For 16 films that contain iron, the density of states near the Fermi level and net spin moment per atom were calculated with PW91 in FLEUR. The results are listed in the table below. The structures were not relaxed with the method used here but were obtained earlier with PBEsol.

```
crystal         crystal structure                     film  DOS within 0.2 eV of the Fermi level (states/eV per atom)  net moment per atom (μB)
Al4FeCo(001)                    –  13 Å, Fe at the surface                                                      0.694                      0.34
Fe3Ge(0001)              P6_3/mmc                    8.3 Å                                                      0.737                      1.60
Fe2CoNi(110)               P4/mmm                    8.1 Å                                                      0.785                      1.99
Mn3FeAs2(100)                   –   7 Å, Fe at the surface                                                      0.808                      1.68
FeNi3(111)             Cu3Au type                    8.1 Å                                                      0.820                      1.17
GaFe3(0001)              P6_3/mmc                    8.2 Å                                                      0.830                      1.73
FeRh(110)               CsCl type                    4.2 Å                                                      0.836                      2.14
FeNi(110)                  P4/mmm                    8.7 Å                                                      0.862                      1.68
Fe2PdPt(110)                 Pmmm                    8.7 Å                                                      0.895                      1.67
FeCo2Pt(001)                    –   9 Å, Fe at the surface                                                      0.943                      1.70
Fe3Co5Cu2(010)                  –  10 Å, Cu at the surface                                                      0.967                      1.65
Mn2Fe3Co5(010)                  –  10 Å, Mn at the surface                                                      0.975                      2.24
Fe2Ni3(100)                     –   7 Å, Fe at the surface                                                      1.034                      1.51
FeCo(010)                    Cmme                    7.9 Å                                                      1.102                      2.18
FeNi3Pt(100)                    –   7 Å, Pt at the surface                                                      1.127                      0.99
Fe3Co5Ru2(010)                  –  10 Å, Ru at the surface                                                      1.217                      1.82
```

Mn2Fe3Co5(010) has the largest net spin moment per atom in the table (2.24 μB). The smallest net spin moment per atom is found for Al4FeCo(001) (0.34 μB). In this set of crystals, net spin moment per atom and density of states near the Fermi level appear to be unrelated. Compare FeRh(110) and FeCo(010). Their net spin moments per atom, 2.14 μB and 2.18 μB, are close, while their densities of states near the Fermi level, 0.836 states/eV per atom and 1.102 states/eV per atom, differ markedly.